Computed distance to the site's neighbours, maximum gap near the Fermi level and change in volume per atom for point defects in crystals that contain zirconium

Here we summarize r2SCAN+D3(BJ) calculations in VASP 6.6.1 of the distance to the site's neighbours, maximum gap near the Fermi level and change in volume per atom for 11 point defects in crystals that contain zirconium.

```
crystal       crystal structure                      defect  mean distance to neighbours (Å)  max. gap near the Fermi level (eV)  change in volume (%)
ZrO2                  CdI2 type                     16.7% N                           2.1927                               2.096                  0.67
ZrHf4S10                   C2/m                       5% As                           2.6779                               0.822                 -0.55
ZrSnSeS3                   P3m1   N-doped, cell of 24 atoms                           2.2093                               0.820                 -1.80
ZrHf3Se8                   P2/m   S-doped, cell of 24 atoms                           2.5370                               0.764                 -0.63
ZrHf2Se2S4                 C2/m                    16.7% As                           2.6612                               0.616                 -1.45
ZrSn3Se8                  P-3m1                     12.5% I                           3.0639                               0.539                  7.09
Zr2HfSe6                  P-31m  Ti-doped, cell of 27 atoms                           2.5878                               0.533                 -1.49
ZrHfSn2Se4S4               C2/m                       25% N                           2.1007                               0.505                 -5.15
ZrSe2                 CdI2 type  Ti-doped, cell of 27 atoms                           2.5879                               0.487                 -1.47
ZrTiSeS3                   P3m1   I-doped, cell of 24 atoms                           2.8418                               0.443                  2.28
ZrHf2Se4S2                 P3m1                    12.5% Cl                           2.6752                               0.440                 -0.19
```

As a rule, the change in volume per atom is larger where the distance to the site's neighbours is larger, with some exceptions. One exception is ZrHf2Se2S4 with 16.7% As, with a distance to the site's neighbours of 2.6612 Å and a change in volume per atom of -1.45 %, compared with ZrO2 with 16.7% N, with a distance to the site's neighbours of 2.1927 Å and a change in volume per atom of 0.67 %. Its distance to the site's neighbours is larger, but its change in volume per atom is smaller. The distance to the site's neighbours spans from 2.1007 Å for ZrHfSn2Se4S4 with 25% N to 3.0639 Å for ZrSn3Se8 with 12.5% I.